Each row of the table is one of 6 crystals of space group I-42d that contain phosphorus, and the columns give the linear thermal expansion coefficient at 300 K, elastic constant C44, maximum zone-centre phonon frequency without LO shift and Young's modulus. These values were obtained by calculation with PET-OMAD-S in UPET.

```
crystal  linear thermal expansion at 300 K (×10⁻⁶/K)  C44 (GPa)  max. phonon at Γ, no LO shift (cm⁻¹)  Young's modulus (GPa)
CuGeP2                                             5       28.4                                360.75                  55.98
Ga2BiP                                             7       40.1                                339.29                  74.99
MgGeP2                                             4       41.3                                374.43                  78.26
CdGeP2                                             5       43.0                                373.43                  86.52
ZnSnP2                                             5       48.1                                346.12                  92.07
GaAlP2                                             3       57.2                                431.14                 111.15
```

In this table, maximum zone-centre phonon frequency without LO shift and linear thermal expansion coefficient at 300 K tend to pull against each other, with a higher maximum zone-centre phonon frequency without LO shift in most cases pairing with a smaller linear thermal expansion coefficient at 300 K.